The table below lists 8 sheets that contain bromine with their mean nearest-neighbour distance and band gap, all calculated with PBEsol in CP2K.

```
crystal,mean nearest-neighbour distance (Å),band gap (eV)
HgBr2,2.6513,2.103
ZnSnBr6,2.6140,1.856
ZnGeBr6,2.5360,1.330
YNbBr2N2,2.3094,0.877
NbInBr2N2,2.2705,1.274
ScNbBr2N2,2.2541,0.766
TiBrO,2.1908,0.000
MnBrO,2.1365,0.000
```

Of all entries, HgBr2 has the largest mean nearest-neighbour distance (2.6513 Å), while the mean nearest-neighbour distance of MnBrO is smallest (2.1365 Å). There is a tendency for the mean nearest-neighbour distance to be larger where the band gap is larger. NbInBr2N2 and YNbBr2N2 go against this: the band gap of NbInBr2N2 is larger (1.274 eV against 0.877 eV), yet its mean nearest-neighbour distance is smaller (2.2705 Å against 2.3094 Å).